## Crystals that contain oxygen and their volume per atom, density and formation energy

The following table gathers calculated volume per atom, density and formation energy for 10 crystals that contain oxygen. The calculations were performed in the unnamed plane-wave code at the r2SCAN level. The mean atomic mass is not a result of the calculations but follows directly from the chemical formula.

```
crystal        structure  volume per atom (Å³)  density (g/cm³)  formation energy (eV/atom)  mean atomic mass (u)
MgZnCd2O4           Amm2                  13.9            5.662                     -1.6791                    47
Mg2ZnHg3O6          C2/m                  13.4            8.404                     -1.4459                    68
AlAgO2              P3m1                  10.7            6.481                     -2.1206                    42
Ba3Nb2O8            R-3m                  17.4            5.319                     -3.1628                    56
HfSnO4              C2/m                  13.9            7.214                     -2.7668                    60
Ca2SiGeO6          Fm-3m                   9.7            4.726                     -2.7513                    28
Lu3YO6                Cm                  12.9            9.144                     -3.7981                    71
Ba2SrCaTi4O12     I4/mmm                  12.2            5.344                     -3.4104                    39
SrBiSbO6            P312                  15.3            6.213                     -1.7828                    57
MgGe2TeO6          Fm-3m                  11.8            5.542                     -1.1746                    39
```

No evident connection between the formation energy and the mean atomic mass emerges from these values. With formation energies of -2.7668 eV/atom and -2.7513 eV/atom, HfSnO4 and Ca2SiGeO6 are hardly distinguishable in this respect, yet the mean atomic mass is 60 u for the one and 28 u for the other. No crystal in the table exceeds MgGe2TeO6 in formation energy (-1.1746 eV/atom), and none falls below Lu3YO6 (-3.7981 eV/atom). Calculations of this kind do not reveal whether all of these crystals can actually be made, and some of them exist only on paper.